Effective hole mass and band gap of crystals that contain indium

The table lists the effective hole mass and band gap of 8 crystals that contain indium, calculated with PBE+D3 in GPAW 26.7.0. The structures used here come from an earlier relaxation with PBEsol.

<table>
<tr><th>crystal</th><th>hole mass (mₑ)</th><th>band gap (eV)</th></tr>
<tr><td>In4AsP3 (Cm)</td><td>0.082</td><td>0.379</td></tr>
<tr><td>AlGa3InAs5 (C2)</td><td>0.093</td><td>0.523</td></tr>
<tr><td>In3AsP2 (Cmc2_1)</td><td>0.096</td><td>0.412</td></tr>
<tr><td>AlGaIn2As3P (Cm)</td><td>0.109</td><td>0.552</td></tr>
<tr><td>GaIn2AsP2 (Cc)</td><td>0.146</td><td>0.695</td></tr>
<tr><td>Ga2In2AsP3 (Pm)</td><td>0.155</td><td>0.652</td></tr>
<tr><td>Al4GaInP6 (Cm)</td><td>0.309</td><td>1.584</td></tr>
<tr><td>NaInS2 (Pna2_1)</td><td>0.764</td><td>2.188</td></tr>
</table>

With some exceptions, the crystals with larger effective hole masses are also those with larger band gaps. The tendency does not hold for In3AsP2 and AlGa3InAs5. The effective hole mass of In3AsP2, 0.096 mₑ, is larger than that of AlGa3InAs5, 0.093 mₑ, but its band gap, 0.412 eV, is smaller than the 0.523 eV of AlGa3InAs5. The effective hole mass ranges from 0.082 mₑ for In4AsP3 to 0.764 mₑ for NaInS2.

With PBE+D3, calculated band gaps usually come out smaller than measured values.